For 11 crystals that contain germanium, the densities of states near the Fermi level were calculated with SCAN using GPAW. The results are given below. All structures were relaxed with PBE before these calculations. Unlike the other columns, the mean atomic mass follows directly from the formula.

| crystal | structure | mean atomic mass (u) | DOS within 0.2 eV of the Fermi level (states/eV per atom) |
|---|---|---|---|
| FeGe | P2_13 | 64.24 | 0.774 |
| NaAlGe | P4/nmm | 40.87 | 0.129 |
| W2Ge | I4/mmm | 146.77 | 0.777 |
| Ni3PdGe4 | Pm | 71.63 | 0.294 |
| CuGe3Te4 | Cmmm | 98.98 | 0.425 |
| GeSn | Pmm2 | 95.67 | 0.089 |
| Ge2Pb5C | Pm | 149.16 | 0.387 |
| CoAuGe2 | Pmn2_1 | 100.29 | 0.392 |
| ScGe | Cmcm | 58.79 | 0.472 |
| Al2Ge | CdI2 type | 42.20 | 0.406 |
| FeGe | P6/mmm | 64.24 | 0.562 |

At 0.777 states/eV per atom, the density of states near the Fermi level of W2Ge is the highest in the set. That of GeSn, 0.089 states/eV per atom, is the lowest. No consistent relation between the mean atomic mass and the density of states near the Fermi level is apparent here. Although W2Ge and Ge2Pb5C differ little in mean atomic mass, with 146.77 u and 149.16 u, the density of states near the Fermi level is 0.777 states/eV per atom for W2Ge and 0.387 states/eV per atom for Ge2Pb5C.